## Computed minimum direct gaps of crystals that contain germanium

The table holds calculated minimum direct gaps. It covers 11 crystals that contain germanium. The method is HSE06@PBE, and the program is GPAW. The input structures had been relaxed with rVV10. The mean atomic mass is derived from the formula, not from the calculations.

| crystal | structure | minimum direct gap (eV) | mean atomic mass (u) |
|---|---|---|---|
| CdGe2Cl6 | P-3m1 | 3.715 | 52.26 |
| GeSnO2 | Cmc2_1 | 2.917 | 55.83 |
| GeSnO2 | Cm | 2.694 | 55.83 |
| Lu2Ge2O5 | P-3m1 | 1.863 | 63.91 |
| ZnGeSn2O4 | P4/nmm | 1.686 | 54.93 |
| In2Ge2O5 | P-3m1 | 1.309 | 50.54 |
| Ge3SnTe2Se2 | Pm | 0.998 | 93.72 |
| GeBi2Sb2S7 | P3m1 | 0.948 | 79.88 |
| GeSnTeSe | Pm | 0.763 | 99.48 |
| GeSnTeSe | R3m | 0.735 | 99.48 |
| GeBi4Te7 | P-3m1 | 0.677 | 150.15 |

A larger minimum direct gap tends to go with a lower mean atomic mass. GeSnO2 (Cmc2_1) and In2Ge2O5 are one exception to this. The minimum direct gap of GeSnO2 (Cmc2_1) is larger (2.917 eV against 1.309 eV). Its mean atomic mass is higher (55.83 u against 50.54 u). The minimum direct gap ranges from 0.677 eV for GeBi4Te7 to 3.715 eV for CdGe2Cl6.

Some crystals in this set exist only on paper. Calculations of this kind cannot tell which ones can be made.